## Calculated maximum shift of a host atom and outward shift of the neighbours of germanium vacancies in crystals that contain germanium

This table lists the maximum shift of a host atom and outward shift of the neighbours of 8 germanium vacancies in crystals that contain germanium. All values were calculated with PET-MAD-S 1.6 in UPET 0.3.1.

| crystal | crystal structure | defect | max. shift of a host atom (Å) | mean outward shift of neighbours (Å) |
|---|---|---|---|---|
| SiGe3 | Imm2 | Ge vacancy (next to 2 Ge and 2 Si), cell of 31 atoms | 0.5 | -0.16 |
| GeP3 | R-3m | Ge vacancy, cell of 31 atoms | 0.2 | 0.14 |
| Ge | Pm-3m | Ge vacancy, cell of 31 atoms | 0.2 | 0.15 |
| Si3Ge3Sn2 | Cm | Ge vacancy (next to 2 Ge and 2 Si), cell of 31 atoms | 2.2 | -0.59 |
| Ge7Sn | P3m1 | Ge vacancy (site 7 of 7), cell of 31 atoms | 0.4 | -0.31 |
| Si3Ge4 | R3m | Ge vacancy (site 6 of 8), cell of 41 atoms | 2.2 | -0.60 |
| WSiGe | Amm2 | Ge vacancy (next to 2 Ge, 3 Si and 5 W), cell of 23 atoms | 0.3 | -0.07 |
| TiWSiGe | Pmm2 | Ge vacancy (next to 2 Ge, 4 Si, 4 Ti and 2 W), cell of 31 atoms | 0.8 | -0.13 |

- Of the crystals listed, the Ge vacancy in Ge has the largest outward shift of the neighbours (0.15 Å) and the Ge vacancy in Si3Ge4 the smallest (-0.60 Å).
- The maximum shift of a host atom and the outward shift of the neighbours mostly move in opposite directions: a larger maximum shift of a host atom usually comes with a smaller outward shift of the neighbours.
- The Ge vacancy in TiWSiGe and the Ge vacancy in Ge7Sn go against this tendency. The Ge vacancy in TiWSiGe has the larger maximum shift of a host atom of the two (0.8 Å against 0.4 Å), yet its outward shift of the neighbours (-0.13 Å) is larger than that of the Ge vacancy in Ge7Sn (-0.31 Å).
- The mean outward shift of the neighbours is -0.31 Å among the 5 crystals that contain silicon and -0.01 Å among the others.